**Shear modulus, basal-plane thermal expansion coefficient at 300 K and transverse speed of sound of crystals that contain nitrogen: Calculated Values**

This table covers 6 crystals that contain nitrogen. Their shear modulus, basal-plane thermal expansion coefficient at 300 K and transverse speed of sound come from PET-OMAD-S calculations run in UPET.

```
crystal    structure  shear modulus (GPa)  basal-plane thermal expansion coefficient at 300 K (×10⁻⁶/K)  transverse speed of sound (km/s)
Sc3AlN4       I4/mmm               163.12                                                         15.21                             6.161
HfTiCN        P4/mmm               176.19                                                          7.46                             4.250
Sc2GaInN4       R-3m                88.26                                                          9.91                             3.772
InBPN           P3m1                65.22                                                          5.93                             3.558
YScN2           P3m1                53.31                                                          8.90                             3.457
Ga2InN3         P3m1                74.78                                                          5.17                             3.407
```

Crystals with a higher shear modulus mostly have a higher transverse speed of sound as well. The tendency fails for HfTiCN and Sc3AlN4. Although HfTiCN has the higher shear modulus, 176.19 GPa against 163.12 GPa, its transverse speed of sound of 4.250 km/s is lower than the 6.161 km/s of Sc3AlN4. Not all of these crystals are necessarily makeable, and calculations like these cannot tell. Some exist only on paper.